We calculated the band gaps for 11 crystals that contain gallium and collected the results in the table below. The method was SCAN, and the program was GPAW. All structures had been relaxed with PBE before we ran the calculations described here. Unlike the other columns, the mean atomic mass needed no calculation. We worked it out from the formula.

```
crystal     structure  mean atomic mass (u)  band gap (eV)
GaInAsP          P3m1                    73            0.4
Al3GaB2N6          Cm                    21            4.5
Ga2AsP           C2/m                    61            0.7
GaAlP2            R3m                    40            1.9
AlGa2SbAs2       P3m1                    73            0.0
AlGa5N6            Cm                    38            2.5
Al3Ga3AsP5         P1                    43            1.8
GaAlAs2           R3m                    62            1.0
ScGaN2           C2/m                    36            1.7
Al2GaSb2P        P3m1                    66            0.4
Ga2InBiAs2       P3m1                   102            0.0
```

As a rule, a higher mean atomic mass went along with a smaller band gap in this table. The rule was a tendency, and it had exceptions. The trend breaks for GaAlP2 and ScGaN2. Although the mean atomic mass of GaAlP2 is higher (40 u, compared with 36 u for ScGaN2), the band gap of GaAlP2 is larger (1.9 eV, compared with 1.7 eV). It was also useful to average by group. For the 3 crystals that contain nitrogen, the mean band gap came to 2.9 eV, compared with 0.8 eV for the remaining crystals.